## Calculated band gap and maximum atomic spin moment of crystals that contain manganese

For 10 crystals that contain manganese, the band gap and maximum atomic spin moment given below were calculated with HSE06 in VASP 6.6.1. Before these calculations, the geometries were relaxed with PBEsol. Unlike the other columns, the mean atomic mass comes from the formula, not from the calculations.

```
crystal            mean atomic mass (u)  band gap (eV)  max. spin moment of an atom (μB)
MgMn3Te4 (P-4m2)                   87.4            2.8                             4.396
La2MnCdO6 (R-3)                    54.1            3.4                             2.935
MnCdTe2 (Cm)                      105.6            2.3                             4.424
NaMnO2 (P-1)                       27.5            3.9                             3.725
MnZnTe2 (R-3m)                     93.9            0.0                             4.356
BaMnAsF (P4/nmm)                   71.5            1.8                             4.169
Mn3Se2S (C2/m)                     59.1            2.4                             4.400
MnS (Cmc2_1)                       43.5            3.5                             4.321
MgMn3S4 (P-4m2)                    39.7            3.3                             4.326
BaSrMn2O6 (P-6m2)                  43.1            2.7                             2.920
```

MnCdTe2 has the largest maximum atomic spin moment in the table, at 4.424 μB, and BaSrMn2O6 the smallest, at 2.920 μB. Ordered by maximum atomic spin moment, the crystals fall roughly into the same order of mean atomic mass.

MgMn3S4 is an exception: its maximum atomic spin moment is larger than that of La2MnCdO6 (4.326 μB against 2.935 μB), yet its mean atomic mass is lower (39.7 u against 54.1 u). NaMnO2 and BaSrMn2O6 also break the trend: the maximum atomic spin moment of NaMnO2 is larger, at 3.725 μB compared with 2.920 μB, yet its mean atomic mass is lower, at 27.5 u compared with 43.1 u.